This table contains calculated values of maximum zone-centre phonon frequency without LO shift, mean nearest-neighbour distance and minimum optical phonon frequency for 14 crystals that contain indium. The calculations used SevenNet-l3i5+D3(BJ) and were carried out in SevenNet.

| crystal | structure | max. phonon at Γ, no LO shift (cm⁻¹) | mean nearest-neighbour distance (Å) | min. optical phonon at Γ (cm⁻¹) |
|---|---|---|---|---|
| GaIn3Se4 | P3m1 | 250.48 | 2.610 | 16.4 |
| GaIn3Se3S | Pm | 280.69 | 2.534 | 31.7 |
| GaInAs2 | P-4m2 | 223.92 | 2.525 | 65.0 |
| Al3In2As5 | C2 | 345.73 | 2.497 | 66.4 |
| GaInS3 | R32 | 341.88 | 2.482 | 46.6 |
| AlInP2 | R3m | 426.44 | 2.398 | 81.8 |
| In2PN | Pmc2_1 | 470.10 | 2.270 | 58.6 |
| Sc4InN5 | R-3m | 689.02 | 2.251 | 98.7 |
| InCu2BSe4 | I-4 | 554.59 | 2.233 | 49.7 |
| La2In2N3F3 | Pm | 614.66 | 2.223 | 49.7 |
| In4GeO8 | C2/m | 691.04 | 2.020 | 44.9 |
| AlInCdO4 | R3m | 669.20 | 2.006 | 67.7 |
| InCuO2 | R-3m | 636.17 | 1.927 | 120.3 |
| InAgH4O4 | P2/m | 3729.18 | 1.242 | -190.7 |

Crystals with a higher maximum zone-centre phonon frequency without LO shift mostly have a smaller mean nearest-neighbour distance. Compare Sc4InN5 (maximum zone-centre phonon frequency without LO shift 689.02 cm⁻¹, mean nearest-neighbour distance 2.251 Å) with La2In2N3F3 (maximum zone-centre phonon frequency without LO shift 614.66 cm⁻¹, mean nearest-neighbour distance 2.223 Å). Here the crystal with the higher maximum zone-centre phonon frequency without LO shift has the larger mean nearest-neighbour distance.

In4GeO8 and InCuO2 also run counter to the tendency. Of the two, In4GeO8 has the higher maximum zone-centre phonon frequency without LO shift (691.04 cm⁻¹ versus 636.17 cm⁻¹), while its mean nearest-neighbour distance is larger (2.020 Å versus 1.927 Å). Mean nearest-neighbour distance ranges from 1.242 Å for InAgH4O4 to 2.610 Å for GaIn3Se4.

Negative entries in the phonon table denote imaginary frequencies. Their presence indicates that the structure is not stable in this form.